Crystals of space group Cmm2: calculated maximum atomic spin moment and formation energy

This section collects the maximum atomic spin moment and formation energy of 6 crystals of space group Cmm2. Every value was obtained from PBE calculations carried out in the unnamed plane-wave code. It should be kept in mind that such calculations say nothing about whether each of these crystals can be made. Some are known only on paper.

```
crystal      max. spin moment of an atom (μB)  formation energy (eV/atom)
HfTi2NbO8                                0.29                      -2.987
HfTi2WO8                                 0.40                      -2.788
HfTi2MoO8                                0.87                      -2.774
ZrFe3Mo3Si6                              2.02                      -0.342
ZrFe3Mo3Ge6                              2.24                      -0.196
ZrFe3Mo3Sn6                              2.47                      -0.020
```

Every crystal occupies the same position whether the table is sorted by formation energy or by maximum atomic spin moment. The formation energy ranges from -2.987 eV/atom for HfTi2NbO8 to -0.020 eV/atom for ZrFe3Mo3Sn6. A steady rise of the formation energy is seen in ZrFe3Mo3Si6 -0.342 eV/atom, ZrFe3Mo3Ge6 -0.196 eV/atom, ZrFe3Mo3Sn6 -0.020 eV/atom, a series whose members differ only in one element taken from successive rows of the same group. For the 3 crystals that contain oxygen, the formation energy averages -2.850 eV/atom. The remaining entries average -0.186 eV/atom.